### Survey of mean nearest-neighbour distance and surface energy in films with (10-10) faces

The table below lists the mean nearest-neighbour distance and surface energy of 12 films with (10-10) faces, all calculated with PET-OMat-S in UPET 0.3.1.

| crystal | crystal structure | film | mean nearest-neighbour distance (Å) | surface energy (J/m²) |
|---|---|---|---|---|
| Sc2AlN3(10-10) | P-3m1 | 8.0 Å | 2.01 | 2.756 |
| Co2PtSi6(10-10) | P-3m1 | 6.6 Å | 2.31 | 1.508 |
| GaP(10-10) | wurtzite | 16.8 Å | 2.36 | 0.645 |
| Al3Ni2(10-10) | P-3m1 | 3.5 Å | 2.39 | 2.103 |
| Pd6Si2Ge(10-10) | P-62m | 5.7 Å | 2.41 | 1.378 |
| AlAs(10-10) | wurtzite | 17.4 Å | 2.46 | 0.634 |
| Al3NiCu2(10-10) | P-3m1 | 7.1 Å | 2.48 | 1.293 |
| PtTe2(10-10) | CdI2 type | 3.5 Å | 2.65 | 0.259 |
| Ba3Al3SiGe2(10-10) | R32 | 8.7 Å | 2.83 | 0.671 |
| Na3LiI4(10-10) | R-3m | 5.2 Å | 2.96 | 0.146 |
| Pb3Te2Se(10-10) | P-3m1 | 7.8 Å | 3.00 | 0.295 |
| Sr(10-10) | hcp | 3.6 Å | 4.26 | 0.363 |

The mean nearest-neighbour distance and the surface energy pull in opposite directions. A larger mean nearest-neighbour distance usually means a lower surface energy. Not every crystal fits, though. Pd6Si2Ge(10-10) has a mean nearest-neighbour distance of 2.41 Å against 2.36 Å for GaP(10-10), but its surface energy, at 1.378 J/m², is higher than the 0.645 J/m² of GaP(10-10). Ba3Al3SiGe2(10-10) does not follow the tendency either. Its mean nearest-neighbour distance of 2.83 Å is larger than the 2.46 Å of AlAs(10-10), while its surface energy of 0.671 J/m² is higher than that of AlAs(10-10), which is 0.634 J/m². The mean surface energy is 1.491 J/m² among the 5 crystals that contain aluminium and 0.656 J/m² among the rest. The surface energy spans from 0.146 J/m² for Na3LiI4(10-10) up to 2.756 J/m² for Sc2AlN3(10-10).